For this exercise we take 16 films that contain tantalum and tabulate their work function and density of states near the Fermi level, values that were calculated with PBEsol using CP2K 2026.2. The calculations were done on structures relaxed beforehand with a separate method, r2SCAN.

| crystal | crystal structure | film | work function (eV) | DOS within 0.2 eV of the Fermi level (states/eV per atom) |
|---|---|---|---|---|
| TaGe2(0001) | P6_222 | 9.0 Å | 4.4 | 0.8 |
| Ta2C(10-10) | CdI2 type | 13.4 Å | 3.7 | 0.6 |
| Hf2Ta3(001) | C2/m | 5.8 Å | 3.5 | 1.3 |
| ScTaN2(11-20) | P6_3/mmc | 7.6 Å | 3.5 | 0.4 |
| TaW(110) | Cmme | 7.9 Å | 4.2 | 0.9 |
| TaMoC2(11-20) | P-6m2 | 7.4 Å | 4.2 | 0.6 |
| TaC(110) | zinc blende | 13.6 Å | 4.2 | 0.4 |
| Ta8W(100) | I4/mmm | 19.6 Å | 3.9 | 1.0 |
| TiTaSi2Ge2(110) | F222 | 8.5 Å | 4.3 | 0.6 |
| Ta2N(11-20) | P-31m | 10.5 Å | 3.9 | 0.6 |
| TaWMo3(010) | Cm | 8.9 Å | 4.5 | 0.8 |
| Ta2NbCN2(010) | Amm2 | 18.3 Å | 4.7 | 0.4 |
| Ti2TaBi(110) | P4/mmm | 7.4 Å | 4.4 | 1.2 |
| TaNbSe8(100) | P422 | 17.6 Å | 5.3 | 0.3 |
| TiTaC2(110) | P4/mmm | 6.6 Å | 3.9 | 0.3 |
| TaWMoSi6(100) | Fmm2 | 4.6 Å | 4.8 | 0.6 |

In this set of crystals, knowing the work function tells us little about the density of states near the Fermi level.